The following density and volume per atom of 9 crystals that contain gold come from calculations I ran in VASP 6.6.1 with LDA. Note on the table: the mean atomic mass is taken from the formula and is not a calculated quantity.

```
crystal,density (g/cm³),mean atomic mass (u),volume per atom (Å³)
Be5Au (F-43m),7.38,40.34,9.07
Ta3Au2AsO13 (Cm),7.93,64.19,13.44
GaAu (Pnma),13.08,133.35,16.93
La2AgAuSb4 (Pccm),8.94,133.71,24.83
NaAu2 (R-3m),13.39,138.98,17.24
AuSb3 (Im-3m),9.39,140.56,24.86
RbAu (CsCl type),7.84,141.22,29.90
CdAu (WC type),14.47,154.69,17.75
Hf3Au (Cu3Au type),16.01,183.11,18.99
```

- I see a general tendency for mean atomic mass and volume per atom to increase together.
- CdAu and La2AgAuSb4 go against this: CdAu has the higher mean atomic mass of the two (154.69 u against 133.71 u), yet its volume per atom is smaller (17.75 Å³ against 24.83 Å³).
- With mean atomic mass values of 138.98 u and 141.22 u, NaAu2 and RbAu are almost equal in this respect, yet their volume per atom differs clearly: 17.24 Å³ against 29.90 Å³.